The table below holds calculated values of work function, surface energy and mean nearest-neighbour distance for 10 films that contain zinc. All of them come from PBE runs in VASP.

| crystal | crystal structure | film | work function (eV) | surface energy (J/m²) | mean nearest-neighbour distance (Å) |
|---|---|---|---|---|---|
| ZnCuSe2(11-20) | R3m | 4.0 Å | 5.7 | 0.30 | 2.34 |
| MgZn(100) | Pmmn | 6.2 Å | 3.3 | 0.65 | 2.74 |
| ZnFeNiSn(110) | P4mm | 4.3 Å | 4.4 | 0.69 | 2.48 |
| Mg4ZnPd(100) | C2/m | 20.2 Å | 3.2 | 0.74 | 2.77 |
| ZnInNiSb(11-20) | P3m1 | 8.5 Å | 4.4 | 0.75 | 2.55 |
| ZnTeO4(100) | Pnma | 14.6 Å | 5.9 | 1.02 | 1.91 |
| ZnGeN2(10-10) | R-3m | 4.3 Å | 5.1 | 1.13 | 1.90 |
| ZrNbZn2(010) | Amm2 | 9.5 Å | 3.5 | 1.53 | 2.64 |
| Mg3Zn2O5(100) | C2/m | 8.7 Å | 5.1 | 2.36 | 2.00 |
| MgZn2CdO4(010) | Amm2 | 4.0 Å | 5.6 | 2.37 | 1.97 |

ZnGeN2(10-10) shows the smallest mean nearest-neighbour distance, 1.90 Å, and Mg4ZnPd(100) the largest, 2.77 Å. A larger work function tends to go with a smaller mean nearest-neighbour distance. Compare ZnCuSe2(11-20) with ZnGeN2(10-10): ZnCuSe2(11-20) has the larger work function (5.7 eV versus 5.1 eV) but the larger mean nearest-neighbour distance (2.34 Å versus 1.90 Å).